# Calculated band gaps of crystals that contain indium

Here we have calculated the band gaps for 18 crystals that contain indium, using HSE06 as the method and the unnamed code as the program, and collected the results in a table. The geometry of each crystal was taken from a previous relaxation, which used PBEsol as its method. We should keep in mind that the mean atomic mass is fixed by the formula and is therefore not a calculated result.

| crystal | structure | band gap (eV) | mean atomic mass (u) |
|---|---|---|---|
| In4SbAs3 | P-43m | 0.242 | 100.7 |
| InAu3BiSb | P2_1/m | 0.000 | 172.7 |
| GaIn2N3 | Imm2 | 1.077 | 56.9 |
| GaInO3 | R3c | 3.412 | 46.5 |
| InAgO | P-42m | 0.000 | 79.6 |
| InN | rock salt | 1.011 | 64.4 |
| Ca2In2O5 | C2/c | 2.496 | 43.3 |
| Ca2InN | Cmcm | 0.000 | 52.2 |
| InGeSbTe4 | I-4m2 | 0.000 | 117.1 |
| Cs2ScInBr6 | Fm-3m | 3.025 | 90.5 |
| ScGa2In3N6 | Cm | 1.927 | 51.1 |
| In2O3 | Ia-3 | 2.591 | 55.5 |
| Al3GaIn2P6 | Cm | 2.128 | 47.2 |
| AlInO3 | R3c | 4.101 | 38.0 |
| In2Te | C2/m | 0.000 | 119.1 |
| GaIn4As5 | R3m | 0.368 | 90.4 |
| Sc2GaIn2N5 | R3m | 2.148 | 45.9 |
| In4I2BrCl | Cm | 1.360 | 103.6 |

There is a clear inverse trend between the band gap and the mean atomic mass. On the whole, the crystals with a larger band gap show a lower mean atomic mass. Not every pair follows the trend, however. In4I2BrCl has a larger band gap than Ca2InN, with 1.360 eV compared with 0.000 eV, but its mean atomic mass of 103.6 u is higher than the 52.2 u of Ca2InN. The mean band gap is 0.081 eV for the 3 crystals that contain antimony and 1.710 eV for the crystals that remain.